Computed density, formation energy and volume per atom for a set of crystals that contain bromine

For 10 crystals that contain bromine, the density, formation energy and volume per atom were calculated with PET-OMAD-S using UPET 0.3.1, and the results are given below.

| crystal | density (g/cm³) | formation energy (eV/atom) | volume per atom (Å³) |
|---|---|---|---|
| Cs2Sr2Br3Cl3 (P-4m2) | 3.4 | −2.2146 | 38.20 |
| GaBi3Br3 (Pm-3m) | 7.1 | −0.2441 | 31.22 |
| Rb4IBr3 (Pm-3m) | 3.5 | −1.7715 | 42.42 |
| Cu2AsBr (P3m1) | 5.9 | 0.0168 | 19.77 |
| Sr2BBrN2 (R-3m) | 3.8 | −1.4905 | 21.14 |
| KAgBr2 (P-3m1) | 4.5 | −1.0651 | 28.06 |
| Sr2IBrCl2 (P-6m2) | 2.9 | −2.0933 | 42.94 |
| Rb2SnBr6 (Fm-3m) | 4.3 | −1.3421 | 33.34 |
| Y3Si2Br (P-3m1) | 4.5 | −0.9843 | 24.83 |
| CsPbBr3 (Amm2) | 4.9 | −1.4076 | 39.14 |

In general, a higher density goes with a higher formation energy in this table, although the relation does not hold for every pair. An exception to this tendency is CsPbBr3: its density is higher than that of KAgBr2 (4.9 g/cm³ against 4.5 g/cm³), yet its formation energy is lower (−1.4076 eV/atom against −1.0651 eV/atom).